Results for crystals of space group Cmmm that contain germanium: band gap and formation energy

This table collects the band gap and formation energy of 11 crystals of space group Cmmm that contain germanium. The values come from r2SCAN calculations carried out in GPAW 26.7.0.

```
crystal     band gap (eV)  formation energy (eV/atom)
TiGeO4               1.68                     -2.5479
GeSnS4               0.00                     -0.1868
GeSnSe4              0.00                     -0.0665
HfGe3Sn2S9           0.00                     -0.1787
Hf2SiGeO8            2.25                     -2.9024
TiNbGe2              0.00                     -0.3681
WSiGe                0.00                     -0.0711
WMoSi2Ge2            0.00                     -0.1732
HfSiGeSnO8           2.70                     -2.4473
SiGeSn2O8            2.26                     -2.0072
MoSiGe               0.00                     -0.2661
```

The formation energy ranges from -2.9024 eV/atom for Hf2SiGeO8 to -0.0665 eV/atom for GeSnSe4. A higher formation energy generally goes with a smaller band gap. The trend does not hold for HfSiGeSnO8 against Hf2SiGeO8. Although HfSiGeSnO8 has a higher formation energy, -2.4473 eV/atom compared with -2.9024 eV/atom, its band gap of 2.70 eV is larger than the 2.25 eV of Hf2SiGeO8. Likewise, the formation energy of SiGeSn2O8 is higher than that of TiGeO4 (-2.0072 eV/atom against -2.5479 eV/atom), but its band gap, at 2.26 eV, is larger than that of TiGeO4 (1.68 eV). Crystals that contain oxygen, 4 in number, show a mean formation energy of -2.4762 eV/atom, while the others show -0.1872 eV/atom.